## Crystals of four elements, calculated formation energy and density of states near the Fermi level

Below are 8 crystals of four elements with their formation energy and density of states near the Fermi level. All values were calculated with rev-vdW-DF2 using VASP 6.6.1.

| crystal | structure | formation energy (eV/atom) | DOS within 0.2 eV of the Fermi level (states/eV per atom) |
|---|---|---|---|
| Nb2TeSeS2 | P3m1 | −0.922 | 0.9 |
| PdReSe2S2 | P3m1 | −0.172 | 0.6 |
| Sn2TeSe2S | P3m1 | −0.162 | 0.5 |
| SrFeCO2 | P4/mmm | −0.983 | 0.4 |
| Al3NiCuPt | P4mm | −0.604 | 0.3 |
| Al3NiCuIr | P4mm | −0.610 | 0.2 |
| Ga3Sb2As2N3 | R3m | −0.151 | 0.2 |
| Ba2NbSbO6 | Pmm2 | −2.643 | 0.1 |

Of all entries, Nb2TeSeS2 has the highest density of states near the Fermi level, at 0.9 states/eV per atom, and Ba2NbSbO6 the lowest, at 0.1 states/eV per atom. Sorting by density of states near the Fermi level gives no recognisable order in formation energy. Averaged over the 3 crystals that contain selenium, the density of states near the Fermi level is 0.7 states/eV per atom. For the remaining crystals it is 0.2 states/eV per atom.